Below are 6 crystals of space group I-4m2 with their band gaps. The values come from calculations with M06, run in VASP. The structures were not relaxed with the method used here. They were relaxed with r2SCAN first. The mean atomic mass is not a calculated result. It follows from the formula.

| crystal | mean atomic mass (u) | band gap (eV) |
|---|---|---|
| Al2GaBiAs2 | 80.4 | 1.4 |
| Al3Ga2Sb5 | 82.9 | 1.6 |
| Al2GaSbAs2 | 65.9 | 2.1 |
| Al3Ga2As5 | 59.5 | 2.5 |
| Al2GaAs2P | 50.8 | 2.8 |
| Al3Ga2P5 | 37.5 | 3.0 |

Of these crystals, Al3Ga2P5 has the largest band gap, at 3.0 eV. Al2GaBiAs2 has the smallest band gap, at 1.4 eV. The band gap and the mean atomic mass tend to run opposite. A larger band gap usually comes with a lower mean atomic mass. Compare Al3Ga2Sb5 and Al2GaBiAs2. The band gap is larger for Al3Ga2Sb5 (1.6 eV) than for Al2GaBiAs2 (1.4 eV). The mean atomic mass is higher for Al3Ga2Sb5 (82.9 u) than for Al2GaBiAs2 (80.4 u). The band gap falls steadily in the series Al3Ga2P5 3.0 eV, Al3Ga2As5 2.5 eV, Al3Ga2Sb5 1.6 eV, in which one element moves down its group.